# Calculated density of states near the Fermi level, net spin moment per atom and work function for sheets that contain chromium

Using VASP with rVV10, we computed the density of states near the Fermi level, net spin moment per atom and work function of 6 sheets that contain chromium. The results are listed in the table.

| crystal | form | DOS within 0.2 eV of the Fermi level (states/eV per atom) | net moment per atom (μB) | work function (eV) |
|---|---|---|---|---|
| CrSe2 | parallel, Se over a deeper Se | 0.7 | 0.71 | 5.7 |
| CrTe2 | 3 layers | 0.6 | 0.82 | 5.3 |
| CrCuBr4 | single layer | 0.6 | 0.50 | 5.2 |
| VCr2Te4Se2 | 2 layers | 0.5 | 0.63 | 5.2 |
| VCrP2Se8 | single layer | 0.4 | 0.40 | 5.1 |
| CrGa2S4 | single layer | 0.4 | 0.30 | 3.9 |

I found that a larger work function usually went together with a larger net spin moment per atom. The trend was broken by CrSe2 and CrTe2: although the work function of CrSe2 (5.7 eV) was larger than that of CrTe2 (5.3 eV), its net spin moment per atom (0.71 μB) was smaller than that of CrTe2 (0.82 μB). At the top end, the net spin moment per atom of CrTe2 was 0.82 μB. At the bottom end was CrGa2S4, with a net spin moment per atom of 0.30 μB.